Crystals that contain arsenic: mean nearest-neighbour distance and effective hole mass

This table lists the mean nearest-neighbour distance and effective hole mass of 8 crystals that contain arsenic, as calculated with PBEsol in GPAW. It remains open from these calculations whether each crystal can be made. Several of them exist only on paper.

```
crystal	structure	mean nearest-neighbour distance (Å)	hole mass (mₑ)
Al5InSb4As2	P3m1	2.57	0.140
AlGa2SbAs2	Cm	2.49	0.101
Al2Ga2SbAs3	Amm2	2.49	0.119
AlGaInAs3	P1	2.49	0.101
CaBe2As2	P-3m1	2.44	0.216
Al4SbAs2P	I-42m	2.44	0.249
Al4In2AsP5	P3m1	2.41	0.330
ZnBeGe2As2P2	C2	2.26	0.182
```

As a rule, a larger mean nearest-neighbour distance goes with a smaller effective hole mass in this table, though not in every case. Against the tendency, Al5InSb4As2 has a larger mean nearest-neighbour distance than AlGa2SbAs2 (2.57 Å against 2.49 Å) and still an effective hole mass that is larger, 0.140 mₑ against 0.101 mₑ.